### Crystals that contain tungsten: calculated band gaps

The following table gives the band gaps of 10 crystals that contain tungsten, as calculated with PBEsol in PySCF 2.15.1. The crystal structures had been relaxed beforehand with PBE+D3(BJ). The mean atomic mass required no calculation of the crystal and was obtained from the formula alone.

| crystal | structure | band gap (eV) | mean atomic mass (u) |
|---|---|---|---|
| W3MoTe8 | Pm | 0.00 | 139.02 |
| WSe2 | P6_3/mmc | 0.82 | 113.93 |
| WSe2 | R3m | 0.85 | 113.93 |
| WMoSe4 | C2/m | 0.77 | 99.28 |
| WMoTeS3 | P-6m2 | 0.00 | 83.93 |
| WMoSe2S2 | Cm | 0.81 | 83.64 |
| NbWTeS3 | P-6m2 | 0.00 | 83.42 |
| WS2 | R3m | 0.88 | 82.65 |
| WS2 | P6_3/mmc | 0.86 | 82.65 |
| HfW3S8 | P-6m2 | 0.00 | 82.21 |

No clear relation between the mean atomic mass and the band gap was evident in this table. For the rest of the table the mean band gap was 0.71 eV, whereas for the 3 crystals that contain tellurium it was 0.00 eV. A similar mean atomic mass did not imply a similar band gap: WMoSe2S2 and NbWTeS3, with 83.64 u and 83.42 u, had a band gap of 0.81 eV and 0.00 eV respectively.

Band gaps calculated with PBEsol are usually smaller than measured ones. Whether all of these crystals could be prepared was not shown by the calculations, and several existed only in theory.